**Mean nearest-neighbour distance, density and formation energy of crystals that contain hafnium**

The mean nearest-neighbour distance, density and formation energy of 13 crystals that contain hafnium were calculated with SevenNet at the SevenNet-0 level and are collected in the table.

| crystal | structure | mean nearest-neighbour distance (Å) | density (g/cm³) | formation energy (eV/atom) |
|---|---|---|---|---|
| HfTiPb2O6 | R3m | 2.0755 | 8.95 | -2.47 |
| HfTa3Nb2N6 | Cm | 2.1836 | 12.39 | -1.17 |
| BaSc2HfO6 | P4/mmm | 2.1510 | 6.34 | -2.91 |
| Hf8C3N3 | C2/m | 2.2448 | 12.86 | -1.21 |
| CaHfAl2O6 | Pmma | 1.9504 | 6.08 | -3.14 |
| HfNbPb2O6 | Pmm2 | 2.1527 | 9.09 | -2.26 |
| ZrHfSi2 | P2_1/m | 2.5969 | 7.73 | -0.89 |
| HfTiW2Si4 | Pm | 2.5509 | 9.74 | -0.53 |
| Zr2HfTi3Al2Ni | Amm2 | 2.6939 | 6.23 | -0.30 |
| ZrHfO4 | P2_12_12 | 2.0575 | 7.27 | -3.47 |
| HfO2 | P2_1/c | 2.0852 | 10.02 | -3.59 |
| Zr2HfNbO8 | Amm2 | 2.0679 | 7.04 | -3.12 |
| HfTiO4 | Pmmm | 2.0123 | 6.85 | -3.28 |

Zr2HfTi3Al2Ni has the largest mean nearest-neighbour distance in the table (2.6939 Å), and CaHfAl2O6 the smallest mean nearest-neighbour distance (1.9504 Å). The mean nearest-neighbour distance generally follows the formation energy: where one is higher, the other is usually larger. One exception is CaHfAl2O6, whose formation energy of -3.14 eV/atom is higher than the -3.59 eV/atom of HfO2, whilst its mean nearest-neighbour distance, 1.9504 Å, is smaller than 2.0852 Å.

Some of these crystals exist only on paper, and calculations of this sort do not show which of them can be made.